## Computed density, formation energy and mean nearest-neighbour distance of selected crystals that contain tin

Calculations with PBE+D3(BJ) in CP2K 2026.2 were carried out for 15 crystals that contain tin, and the resulting density, formation energy and mean nearest-neighbour distance are collected below.

```
crystal            density (g/cm³)  formation energy (eV/atom)  mean nearest-neighbour distance (Å)
Ba3Sn2 (P4_32_12)              5.4                      -0.691                                3.350
LaSn2 (Cmce)                   7.1                      -0.581                                3.181
Ca2Hg3Sn (R-3m)                8.5                      -0.406                                3.141
Ag2Sn3 (P-3m1)                 7.7                       0.099                                2.909
Sn4As3P (Pm-3m)                6.5                      -0.075                                2.856
SnP (rock salt)                5.8                      -0.070                                2.777
Sn4TeSe2S5 (Pm)                5.2                      -0.384                                2.660
GeSn14C (F-43m)                5.6                       0.228                                2.633
SnS2 (CdI2 type)               4.5                      -0.462                                2.600
Si2Sn (Cm)                     3.9                       0.154                                2.425
Rb2Sn2O3 (R-3m)                4.6                      -1.423                                2.373
GeSnS4 (I4_1/a)                3.7                      -0.393                                2.285
CdSnO2 (I4mm)                  5.8                      -1.130                                2.208
SnO2 (R32)                     3.2                      -1.135                                1.960
SnSiO3 (Cm)                    4.9                      -1.885                                1.814
```

The mean nearest-neighbour distance is largest for Ba3Sn2, with 3.350 Å, and smallest for SnSiO3, with 1.814 Å. A larger mean nearest-neighbour distance mostly goes with a higher density. The tendency does not hold for Ba3Sn2 compared with Sn4As3P. With mean nearest-neighbour distance values of 3.350 Å and 2.856 Å, their densities are 5.4 g/cm³ and 6.5 g/cm³, so the density of Ba3Sn2 is lower.